Let's start with the table. It has 12 films that contain indium, and the band gap, ionisation energy and surface energy for each come from calculations with WC in SIESTA 5.4.2.

| crystal | crystal structure | film | band gap (eV) | ionisation energy (eV) | surface energy (J/m²) |
|---|---|---|---|---|---|
| In2O3(0001) | R-3c | 4.9 Å | 1.321 | 5.81 | 1.31 |
| In2PN(11-20) | P3m1 | 3.9 Å | 1.725 | 5.40 | 0.50 |
| CuInS2(110) | I-42d | 7.9 Å | 0.845 | 5.23 | 0.55 |
| AlInAs2(11-20) | R3m | 8.4 Å | 1.204 | 5.11 | 0.65 |
| GaIn2P3(100) | I-4m2 | 6.1 Å | 0.381 | 5.05 | 0.79 |
| GaInAsP(11-20) | R3m | 6.1 Å | 0.369 | 5.02 | 0.65 |
| In3As2N(100) | Imm2 | 6.0 Å | 0.711 | 5.01 | 0.67 |
| InBP2(11-20) | R3m | 7.4 Å | 0.606 | 4.99 | 0.27 |
| AlInSbN(11-20) | P3m1 | 3.9 Å | 1.506 | 4.99 | 0.31 |
| AgInTe2(11-20) | R3m | 7.0 Å | 0.339 | 4.94 | 0.27 |
| In2SbAs(11-20) | R3m | 4.5 Å | 1.351 | 4.92 | 0.40 |
| InBi(110) | zinc blende | 9.7 Å | 0.252 | 4.00 | 0.34 |

So two crystals can match in ionisation energy and still differ in surface energy: GaIn2P3(100) and InBP2(11-20) have 5.05 eV and 4.99 eV, but 0.79 J/m² and 0.27 J/m². So ionisation energy and surface energy tend to rise together, and a higher ionisation energy generally means a higher surface energy. Against the trend, In2PN(11-20) has a higher ionisation energy than In3As2N(100), 5.40 eV against 5.01 eV, and a surface energy that is lower, 0.50 J/m² against 0.67 J/m².